Below are 10 crystals of space group Cmme with their density and mean nearest-neighbour distance, as calculated in the unnamed plane-wave code with PBEsol. The mean atomic mass is simply derived from the formula, so it does not depend on the calculations.

| crystal | mean atomic mass (u) | density (g/cm³) | mean nearest-neighbour distance (Å) |
|---|---|---|---|
| In4CuAg | 105 | 8.5 | 2.786 |
| Al4CuAu | 61 | 6.4 | 2.575 |
| Al4CuAg | 47 | 4.9 | 2.571 |
| Al4CuW | 59 | 6.1 | 2.566 |
| VMoSi4 | 43 | 5.6 | 2.549 |
| Al2CuRu | 55 | 6.9 | 2.533 |
| InAgO | 80 | 7.4 | 2.150 |
| InAuO | 109 | 9.2 | 2.118 |
| InAg3O2 | 78 | 7.2 | 2.091 |
| InCuO | 65 | 6.3 | 1.988 |

The highest density in the table belongs to InAuO (9.2 g/cm³), the lowest density to Al4CuAg (4.9 g/cm³). There is a rough trend that the density is higher where the mean atomic mass is higher. The trend breaks for InCuO and Al2CuRu. InCuO has a mean atomic mass of 65 u and Al2CuRu one of 55 u, yet the density is 6.3 g/cm³ for InCuO and 6.9 g/cm³ for Al2CuRu, so lower for InCuO. Why is InCuO less dense than Al2CuRu when its atoms are heavier? They take up more room, at 17.12 Å³ per atom against 13.12 Å³, and that more than offsets the extra mass. In the series InCuO 6.3 g/cm³, InAgO 7.4 g/cm³, InAuO 9.2 g/cm³, only one element changes, moving down a group, and the density goes up every time. If we split the table, the 5 crystals that contain indium average 7.7 g/cm³ in density, and the remaining ones 6.0 g/cm³.